Data set of point defects in crystals that contain hafnium with maximum atomic spin moment and maximum gap near the Fermi level

Each row holds one of 12 point defects in crystals that contain hafnium, together with its maximum atomic spin moment and maximum gap near the Fermi level. The values come from PBE calculations run in CP2K.

| crystal | crystal structure | defect | max. spin moment of an atom (μB) | max. gap near the Fermi level (eV) |
|---|---|---|---|---|
| HfSiC2 | R3m | Nb-doped, +2.25% biaxial strain in the (0001) plane, cell of 28 atoms | 0.2 | 1.248 |
| Hf3GeO8 | P-43m | F interstitial, cell of 25 atoms | 0.1 | 4.244 |
| ZrHfGe2O8 | I-4 | Ga-doped, cell of 24 atoms | 0.1 | 3.945 |
| HfSiO4 | I4_1/amd | 12.5% Nb | 1.0 | 3.208 |
| Zr2HfTiO8 | P-42m | 12.5% N | 0.9 | 1.211 |
| ZrHf3O8 | Pmm2 | V-doped, cell of 24 atoms | 1.0 | 1.920 |
| Hf2GeO6 | C222 | 16.7% N | 0.9 | 2.558 |
| Zr3HfO8 | Pmm2 | Ta-doped, cell of 24 atoms | 0.9 | 3.866 |
| HfGeO4 | I4_1/a | Ge vacancy, cell of 23 atoms | 0.8 | 3.168 |
| HfZnF6 | Fm-3m | Cr-doped, cell of 32 atoms | 3.9 | 3.699 |
| HfTiO4 | I-4m2 | H interstitial, cell of 31 atoms | 0.6 | 1.312 |
| ZrHfSi2O8 | I-4m2 | 25% Fe | 3.2 | 1.437 |

Between maximum gap near the Fermi level and maximum atomic spin moment there is no evident trend across the listed crystals. The largest maximum gap near the Fermi level in the table belongs to the F interstitial in Hf3GeO8, at 4.244 eV, and the smallest to Zr2HfTiO8 with 12.5% N, at 1.211 eV. Averaged over the 4 crystals that contain germanium, the maximum gap near the Fermi level is 3.479 eV, against 2.238 eV for the rest.